### Computed maximum shift of a host atom, defect formation energy, outward shift of the neighbours and density of states near the Fermi level across beryllium vacancies

The table below lists the maximum shift of a host atom, defect formation energy, outward shift of the neighbours and density of states near the Fermi level of 7 beryllium vacancies. All values were calculated with PBEsol in VASP.

| crystal | crystal structure | defect | max. shift of a host atom (Å) | defect formation energy (eV) | mean outward shift of neighbours (Å) | DOS within 0.4 eV of the Fermi level (states/eV per atom) |
|---|---|---|---|---|---|---|
| Be2AlGaIr4 | R-3m | Be vacancy, cell of 31 atoms | 0.0 | 2.911 | 0.00 | 0.454 |
| TiVBe4 | F-43m | Be vacancy, cell of 23 atoms | 0.1 | 2.360 | 0.03 | 0.671 |
| MnBe2 | P6_3/mmc | Be vacancy (site 1 of 2), cell of 35 atoms | 0.1 | 2.015 | -0.06 | 0.631 |
| BeGeAs2 | P3m1 | Be vacancy, cell of 35 atoms | 0.3 | 1.847 | -0.08 | 0.138 |
| TiBe12 | I4/mmm | Be vacancy (10-fold site), cell of 25 atoms | 0.1 | 1.621 | -0.02 | 0.220 |
| HfBe2 | P6/mmm | Be vacancy, cell of 35 atoms | 0.2 | 1.470 | 0.10 | 0.555 |
| TiBeTeC | R3m | Be vacancy, cell of 27 atoms | 2.1 | -0.025 | 0.35 | 0.462 |

The highest defect formation energy in the table belongs to the Be vacancy in Be2AlGaIr4, at 2.911 eV. At the other end, the Be vacancy in TiBeTeC has the lowest defect formation energy, at -0.025 eV. As a rough rule in this set, the higher the defect formation energy, the smaller the maximum shift of a host atom, with some pairs breaking the pattern. Compare the Be vacancy in BeGeAs2 with the Be vacancy in TiBe12. The defect formation energy is 1.847 eV for the Be vacancy in BeGeAs2 and 1.621 eV for the Be vacancy in TiBe12, so the Be vacancy in BeGeAs2 has the higher defect formation energy. Even so, its maximum shift of a host atom is larger: 0.3 Å against 0.1 Å.